## Calculated distance to the site's neighbours and change in volume per atom across point defects in crystals that contain selenium

Below are 9 point defects in crystals that contain selenium. For each one the table gives the distance to the site's neighbours and change in volume per atom, as calculated with MACE-MPA-0+D3(BJ) in MACE.

| crystal | crystal structure | defect | mean distance to neighbours (Å) | change in volume (%) |
|---|---|---|---|---|
| W4Te3Se5 | P3m1 | 20% I | 2.7294 | 3.87 |
| ZrSn2SeS5 | P3m1 | 20% As | 2.7460 | 2.22 |
| Sn2SeS3 | P3m1 | Cl-doped, cell of 24 atoms | 2.7622 | 1.80 |
| Mo4SeS7 | P3m1 | 3.57% Br | 2.6269 | 1.56 |
| Ga4SeS3 | P3m1 | I-doped, cell of 32 atoms | 2.7208 | 0.42 |
| GaIn3TeSe3 | P3m1 | 8.33% As | 2.6035 | 0.26 |
| GaIn3Se4 | P3m1 | S-doped, cell of 32 atoms | 2.5446 | −0.70 |
| Mo2TeSeS2 | P3m1 | As-doped, cell of 24 atoms | 2.5395 | −1.10 |
| ZrHf2SeS5 | P3m1 | 12.5% V | 2.4813 | −1.57 |

Of all entries, W4Te3Se5 with 20% I has the largest change in volume per atom at 3.87 %, and ZrHf2SeS5 with 12.5% V has the smallest change in volume per atom at −1.57 %. There is a general tendency for the change in volume per atom to be larger in crystals whose distance to the site's neighbours is larger.

Counterexample: Cl-doped Sn2SeS3, distance to the site's neighbours 2.7622 Å, change in volume per atom 1.80 %, against W4Te3Se5 with 20% I, distance to the site's neighbours 2.7294 Å, change in volume per atom 3.87 %. The distance to the site's neighbours is larger for Cl-doped Sn2SeS3, the change in volume per atom smaller. The distance to the site's neighbours of W4Te3Se5 with 20% I is 2.7294 Å, almost the same as the 2.7208 Å of I-doped Ga4SeS3. Their change in volume per atom values are clearly apart, though, at 3.87 % and 0.42 %.